Calculated work function and surface energy of films with (100) faces that contain oxygen

Calculated work function and surface energy are tabulated for 15 films with (100) faces that contain oxygen. Calculations were done with PBEsol in GPAW 26.7.0.

| crystal | crystal structure | film | work function (eV) | surface energy (J/m²) |
|---|---|---|---|---|
| TaWO4(100) | Cmmm | 3.5 Å | 6.097 | 1.389 |
| TaVO4(100) | I-4m2 | 5.8 Å | 3.853 | 1.061 |
| Y2TeO2(100) | I4/mmm | 5.8 Å | 3.380 | 1.376 |
| VO2(100) | rutile | 11.3 Å | 5.786 | 0.701 |
| SiGeO4(100) | C2/m | 4.4 Å | 6.488 | 1.938 |
| MoO2(100) | P4_2/mnm | 4.6 Å | 4.462 | 1.330 |
| VMnO4(100) | Cmmm | 6.3 Å | 6.173 | 0.636 |
| InCu3O2(100) | P2 | 9.1 Å | 3.943 | 0.441 |
| MgCuO2(100) | Pmn2_1 | 9.9 Å | 4.996 | 1.077 |
| Sr4As2O(100) | I4/mmm | 12.0 Å | 2.841 | 0.808 |
| TiRuO4(100) | Cmmm | 6.5 Å | 5.774 | 0.965 |
| HfVO4(100) | P-42_1m | 7.0 Å | 4.788 | 1.011 |
| IrWO4(100) | Cmmm | 9.8 Å | 5.549 | 1.914 |
| CeZnSbO(100) | P4/nmm | 6.1 Å | 3.000 | 0.825 |
| HfTa2O6(100) | I4/mmm | 7.1 Å | 3.026 | 1.025 |

SiGeO4(100) has the largest work function in the table, at 6.488 eV. Sr4As2O(100) has the smallest, at 2.841 eV. No clear relation between the surface energy and the work function is seen in this table.